The table lists 13 selenium-doped crystals together with their gap between filled and empty levels and maximum atomic spin moment. All values were calculated with HSE06@PBE in GPAW. A different method, r2SCAN, was used to relax the structures first.

\begin{tabular}{lrrrr}
\hline
crystal & crystal structure & defect & gap between filled and empty levels (eV) & max. spin moment of an atom (μB) \\
\hline
KClO3 & P2\_1/m & Se-doped, cell of 40 atoms & 2.2 & 0.15 \\
BaBrF & P4/nmm & Se-doped, cell of 24 atoms & 1.5 & 0.34 \\
Cs2IF & P4/mbm & Se-doped, cell of 32 atoms & 1.7 & 0.33 \\
BaBr2 & Pnma & Se-doped, cell of 24 atoms & 1.7 & 0.34 \\
K2BrClO6 & R3m & Se-doped, cell of 40 atoms & 1.4 & 0.13 \\
KNaCl2 & P4/mmm & Se-doped, cell of 32 atoms & 1.7 & 0.36 \\
CsClO3 & R3m & Se-doped, cell of 35 atoms & 2.0 & 0.14 \\
Li3BrCl2 & Immm & Se-doped, cell of 30 atoms & 1.8 & 0.31 \\
BaI2 & P-62m & Se-doped, cell of 27 atoms & 1.6 & 0.28 \\
Mg4AsBr3Cl2 & P-62m & Se-doped, cell of 30 atoms & 1.5 & 0.21 \\
Na4AgCl5 & Immm & Se-doped, cell of 30 atoms & 0.8 & 0.16 \\
CaCl2 & Pnnm & Se-doped, cell of 24 atoms & 2.0 & 0.37 \\
SrClF & P4/nmm & Se-doped, cell of 24 atoms & 1.5 & 0.34 \\
\hline
\end{tabular}

Of all the crystals here, Se-doped KClO3 has the largest gap between filled and empty levels, with 2.2 eV. The smallest gap between filled and empty levels is found for Se-doped Na4AgCl5, with 0.8 eV. We find no clear trend connecting gap between filled and empty levels and maximum atomic spin moment for these crystals.